**Crystals of space group P4mm that contain oxygen compared by maximum zone-centre phonon frequency without LO shift, minimum optical phonon frequency and density**

Take 11 crystals of space group P4mm that contain oxygen. Their maximum zone-centre phonon frequency without LO shift, minimum optical phonon frequency and density were worked out with PET-MAD-S 1.6 in UPET 0.3.1, and that is what the table shows.

```
crystal    max. phonon at Γ, no LO shift (cm⁻¹)  min. optical phonon at Γ (cm⁻¹)  density (g/cm³)
MoSe3O12                                   1035                           -276.6              3.9
Cr3MoO12                                   1034                           -365.9              3.3
WMoO6                                       992                           -178.3              5.5
MoTeO6                                      972                           -130.8              4.8
TiGeO3                                      833                           -126.0              4.4
RbNbO3                                      831                            110.4              4.6
LiNbO3                                      782                            202.6              3.9
Ba2ZrTiO6                                   741                             92.5              6.1
PbTiO3                                      703                             94.3              7.7
PbZrO3                                      554                            -61.5              7.9
BaTiO3                                      527                           -150.2              6.0
```

If you sort by maximum zone-centre phonon frequency without LO shift, the densities tend to drop as you go, so a higher maximum zone-centre phonon frequency without LO shift mostly goes with a lower density. The tendency does not hold for every pair. WMoO6 has the higher maximum zone-centre phonon frequency without LO shift (992 cm⁻¹ against 782 cm⁻¹ for LiNbO3), yet its density of 5.5 g/cm³ is higher than that of LiNbO3, at 3.9 g/cm³. If you split the table, the 4 crystals that contain molybdenum come to a mean density of 4.4 g/cm³, and the rest to 5.8 g/cm³.

If you see a minus sign in front of a phonon frequency here, read it as an imaginary frequency. That means the structure, as it stands, is not stable.